# Mean nearest-neighbour distance and surface energy across films that contain phosphorus

The table lists mean nearest-neighbour distance and surface energy for 10 films that contain phosphorus, calculated with SevenNet-l3i5 in SevenNet 0.13.0.

```
crystal            crystal structure   film  mean nearest-neighbour distance (Å)  surface energy (J/m²)
In3As2P(11-20)                  P3m1  4.2 Å                                 2.60                   0.40
In6SbAs3P2(10-10)               P31m  6.4 Å                                 2.61                   0.48
Al2AsP(11-20)                   P3m1  7.9 Å                                 2.37                   0.73
Ta2BP(11-20)                    R-3m  6.7 Å                                 2.27                   2.04
Al2Ga3As4P(11-20)                R3m  6.0 Å                                 2.43                   0.66
TaNbP2(010)                       Cm  5.0 Å                                 2.45                   2.41
HfCu2P2(10-11)                 P-3m1  8.6 Å                                 2.36                   1.32
LaNi2P2(100)                  I4/mmm  7.9 Å                                 2.36                   0.89
Cd2PCl(11-20)                    R3m  8.6 Å                                 2.50                   0.20
Ga3AsP2(100)                   I-4m2  5.8 Å                                 2.37                   0.69
```

In most pairs of crystals, the one with the larger mean nearest-neighbour distance has the lower surface energy. The tendency does not hold for TaNbP2(010) and LaNi2P2(100). Despite a larger mean nearest-neighbour distance (2.45 Å against 2.36 Å), TaNbP2(010) has a higher surface energy, 2.41 J/m² against 0.89 J/m². Of all entries, TaNbP2(010) shows the highest surface energy (2.41 J/m²) and Cd2PCl(11-20) the lowest (0.20 J/m²).